### Density and mean nearest-neighbour distance computed for crystals of space group Pnma

I calculated the density and mean nearest-neighbour distance of 9 crystals of space group Pnma with PET-OMat-S, using UPET, and the values are collected in the table below. Unlike the other columns, the mean atomic mass needs no calculation. The formula determines it.

```
crystal	density (g/cm³)	mean atomic mass (u)	mean nearest-neighbour distance (Å)
Sr2WO5	6.33	55	2.0699
TaVIr	14.80	141	2.5024
CaH2	1.96	14	2.2921
HfIn	10.68	147	2.8735
CoWSi	11.89	90	2.3497
Rh2P	9.70	79	2.3004
TaTlS3	6.50	96	2.5183
MnSeO3	4.68	36	1.8397
Ni3B	8.27	47	2.0215
```

Where the mean nearest-neighbour distance is larger, the mean atomic mass is mostly higher as well. An exception I noticed is CaH2: its mean nearest-neighbour distance of 2.2921 Å is above the 2.0215 Å of Ni3B, but its mean atomic mass, 14 u, is lower than the 47 u I get for Ni3B.